The table lists the band gap and electronic permittivity of 7 crystals that contain lithium, calculated with PBEsol in Quantum ESPRESSO. Before the calculations, the structures were relaxed using PBE. Unlike the other columns, the mean atomic mass is not calculated but taken from the formula.

| crystal | structure | band gap (eV) | mean atomic mass (u) | electronic relative permittivity |
|---|---|---|---|---|
| Na3LiF4 | Pm-3m | 6.29 | 19 | 1.9 |
| LiF | rock salt | 8.70 | 13 | 2.1 |
| Li2ZrF6 | P-31m | 6.68 | 24 | 2.3 |
| LiCl | wurtzite | 5.74 | 21 | 2.5 |
| Li4SeS | P4/mmm | 2.82 | 23 | 4.2 |
| Li2Se | antifluorite | 2.84 | 31 | 4.4 |
| LiNbO2 | P6_3/mmc | 1.62 | 33 | 8.6 |

Of all crystals in the table, LiF has the largest band gap, at 8.70 eV. LiNbO2 has the smallest, at 1.62 eV. A larger band gap usually goes together with a lower electronic permittivity in this table. LiF has a larger band gap than Na3LiF4 (8.70 eV against 6.29 eV), but its electronic permittivity is higher (2.1 against 1.9). Averaged over the 3 crystals that contain fluorine, the band gap is 7.22 eV, compared with 3.25 eV for the remaining crystals.